Using the unnamed code with LDA, we calculated the band gap and mean nearest-neighbour distance of 8 films that contain scandium. The results are tabulated here.

| crystal | crystal structure | film | band gap (eV) | mean nearest-neighbour distance (Å) |
|---|---|---|---|---|
| La2YScO6(010) | Cm | 7.5 Å | 3.06 | 2.101 |
| ScInO3(11-20) | R-3 | 10.7 Å | 2.37 | 2.027 |
| ScInCdO4(11-20) | R3m | 8.5 Å | 1.60 | 2.056 |
| Sc2SeS2(100) | I-4m2 | 3.8 Å | 1.43 | 2.419 |
| YSc2In2N5(010) | Imm2 | 6.9 Å | 0.84 | 2.240 |
| Y2ScInN4(11-20) | R-3m | 5.0 Å | 0.29 | 2.155 |
| CaScGe2(001) | – | 8 Å, Sc at the surface | 0.00 | 2.704 |
| ScN(001) | rock salt | 6.8 Å | 0.00 | 2.159 |

Where the mean nearest-neighbour distance is larger, the band gap is usually smaller. Compared with Y2ScInN4(11-20), Sc2SeS2(100) has a larger mean nearest-neighbour distance (2.419 Å versus 2.155 Å) and yet a larger band gap (1.43 eV versus 0.29 eV). With 2.704 Å, the mean nearest-neighbour distance of CaScGe2(001) is the largest in the set. At the other end, ScInO3(11-20) has 2.027 Å.